# Tabulated elastic constant C33 and minimum optical phonon frequency for crystals that contain gallium

Each of the 18 crystals that contain gallium in the table has been treated with PET-OMat-S in UPET, and the elastic constant C33 and minimum optical phonon frequency given there are the results of these calculations.

```
crystal              C33 (GPa)  min. optical phonon at Γ (cm⁻¹)
Ga4InBi5 (R3m)              65                            17.69
GaIn2BBi4 (P3m1)            72                            16.60
GaAuTe2 (R-3m)              77                            41.80
Ga2SbAs2P (I-4m2)           96                            39.74
Ga2SiS (I-42d)             100                            82.00
CaGaCuP2 (I-4m2)           109                            92.81
AlGa2In3As6 (P31m)         113                            46.62
GaCoAgAu (P4mm)            128                            78.73
Al2Ga3As4P (R3m)           135                            46.87
AlGa4P5 (R3m)              160                            56.80
Ti6GaSn (P-6m2)            200                            93.84
Y4GaN5 (R3m)               201                            42.14
MgGa6Co6 (P6/mmm)          217                            41.06
TaAlGa2 (I-4m2)            256                            97.71
Ti2GaFe3 (P6_3/mmc)        282                            87.49
Sc2AlGaO6 (R3)             291                           185.85
Be2GaCo4Ge (R-3m)          361                           125.19
ScGaB2N4 (P-42m)           426                           190.87
```

A higher elastic constant C33 generally goes along with a higher minimum optical phonon frequency in this table. The tendency is not without exceptions. Thus MgGa6Co6 has a higher elastic constant C33 than Ga2SiS (217 GPa against 100 GPa), yet its minimum optical phonon frequency is lower: 41.06 cm⁻¹ compared with 82.00 cm⁻¹. A further exception is provided by Y4GaN5 and CaGaCuP2. Although Y4GaN5 has the higher elastic constant C33 (201 GPa against 109 GPa), its minimum optical phonon frequency is lower than that of CaGaCuP2 (42.14 cm⁻¹ against 92.81 cm⁻¹).

It should be kept in mind that calculations like these cannot tell whether all of the crystals can be made. Several exist only on paper.